### Density and mean nearest-neighbour distance of crystals that contain germanium

The following data cover 18 crystals that contain germanium. For each crystal they give the density and mean nearest-neighbour distance, calculated with optB88-vdW in SIESTA 5.4.2.

```
crystal      structure  density (g/cm³)  mean nearest-neighbour distance (Å)
Ga3Ge2            R-3m             5.73                               3.0633
La6GaIn8Ge        I4/m             6.77                               3.0494
NaAlGe          P4/nmm             3.12                               2.7965
Ge2BiSb3S8        C222             4.70                               2.7462
HfWSiGe         P2_1/m            11.49                               2.6008
Ge4Se3S           Pmm2             4.93                               2.5410
ZrGeCl6          P-31m             2.79                               2.5221
MgHgGeSe4          I-4             5.28                               2.5160
Ni2Pd4Ge2Sn         Pm             9.73                               2.5078
LaFeGe3           I4mm             7.06                               2.4969
Ni2Pd4Ge3         Amm2             9.65                               2.4709
GePbCO            P3m1             7.50                               2.0977
Ba2SiGeN4          I-4             5.75                               2.0590
MgGePN            P3m1             3.37                               2.0570
MgGeO3            Cmcm             5.01                               1.9671
HfGeO4            P2/c             6.89                               1.9481
Ge3Sn3N8            Pm             5.42                               1.9353
ZnGeN2           P-6m2             5.09                               1.9063
```

Across the table, the mean nearest-neighbour distance is largest for Ga3Ge2 and smallest for ZnGeN2. The two values are 3.0633 Å and 1.9063 Å. The mean nearest-neighbour distance varies without a clear dependence on the density. A similar density does not imply a similar mean nearest-neighbour distance. La6GaIn8Ge and HfGeO4 have densities of 6.77 g/cm³ and 6.89 g/cm³ but mean nearest-neighbour distances of 3.0494 Å and 1.9481 Å.